## Crystals of space group I4mm compared by volume per atom, maximum atomic spin moment and density of states near the Fermi level

Here we turn to 11 crystals of space group I4mm. Their volume per atom, maximum atomic spin moment and density of states near the Fermi level, as calculated with PBE in VASP, are listed in the table that follows. Only the mean atomic mass stands apart from the calculated values, because it is determined by the formula.

| crystal | mean atomic mass (u) | volume per atom (Å³) | max. spin moment of an atom (μB) | DOS within 0.2 eV of the Fermi level (states/eV per atom) |
|---|---|---|---|---|
| SrCaRuO4 | 42 | 13.3 | 0.18 | 0.5 |
| RuWO5 | 52 | 17.3 | 0.66 | 0.6 |
| AlCoNi | 48 | 11.6 | 0.98 | 1.4 |
| PrInPdO4 | 61 | 13.3 | 1.67 | 0.6 |
| KLaCrO4 | 42 | 13.3 | 1.90 | 0.7 |
| MnFe2Ni2 | 57 | 10.8 | 2.33 | 1.3 |
| ZrNbCrN3 | 46 | 10.9 | 2.52 | 0.4 |
| Fe2Co2Au3 | 117 | 14.4 | 2.84 | 1.0 |
| SmCuBiO4 | 70 | 14.0 | 4.95 | 0.7 |
| TbRhSi3 | 69 | 17.1 | 5.68 | 1.1 |
| GdCo2SiGe | 75 | 15.5 | 6.79 | 0.7 |

We can see a general tendency here: where the maximum atomic spin moment is larger, the mean atomic mass is mostly higher as well. The tendency does not hold for KLaCrO4 and RuWO5. With a larger maximum atomic spin moment (1.90 μB against 0.66 μB), KLaCrO4 still has a lower mean atomic mass (42 u against 52 u). Of the crystals in the table, GdCo2SiGe has the largest maximum atomic spin moment, 6.79 μB, and SrCaRuO4 the smallest, 0.18 μB.